Calculated with PBEsol in VASP: maximum atomic spin moments of 9 crystals with the spinel structure. Structures come from an earlier relaxation with PBE. The formula alone gives the mean atomic mass. It is not an output of the calculations.

```
crystal,mean atomic mass (u),max. spin moment of an atom (μB)
GeFe2O4,35.47,3.573
MnRh2O4,46.39,4.191
Sc2FeS4,39.14,3.271
CaNi2Se4,67.62,0.309
CaMn2Se4,66.55,3.812
Ni2CuO4,34.99,0.335
Cr2CdSe4,76.04,3.064
ZnCr2Se4,69.32,3.027
Sc2NiSe4,66.36,0.956
```

Of all entries, MnRh2O4 shows the largest maximum atomic spin moment (4.191 μB) and CaNi2Se4 the smallest (0.309 μB). No clear link between maximum atomic spin moment and mean atomic mass appears here. Split the table into the 3 crystals that contain nickel and the rest. The mean maximum atomic spin moment is 0.533 μB in the first group and 3.490 μB in the second.